This table collects effective hole mass, density and volume per atom for 10 crystals that contain silicon, all obtained from PBEsol calculations in Quantum ESPRESSO.

```
crystal          structure  hole mass (mₑ)  density (g/cm³)  volume per atom (Å³)
Al2SiO5               Pnma             2.5             3.23                10.405
TiSi2GeO8             Immm             1.5             4.75                 8.883
Si3GeO8                 P2             1.0             4.90                 8.037
ZnSiSbAs        I2_12_12_1             0.1             5.00                24.079
ZrSi2GeO8             Cmm2             1.7             5.11                 9.429
SiGeO4                C2/m             1.3             5.28                 8.640
Ba3TaGa3Si2O14        P321             3.0             5.54                14.102
ZrHfSi2O8             Amm2             1.5             5.59                11.230
La2MgSiO6              R-3             1.8             6.49                10.909
Ru2Si3                Pbcn             0.3             7.01                13.576
```

The density does not follow the effective hole mass in any clear way here. Ba3TaGa3Si2O14 has the largest effective hole mass in the table, 3.0 mₑ, and ZnSiSbAs the smallest, 0.1 mₑ.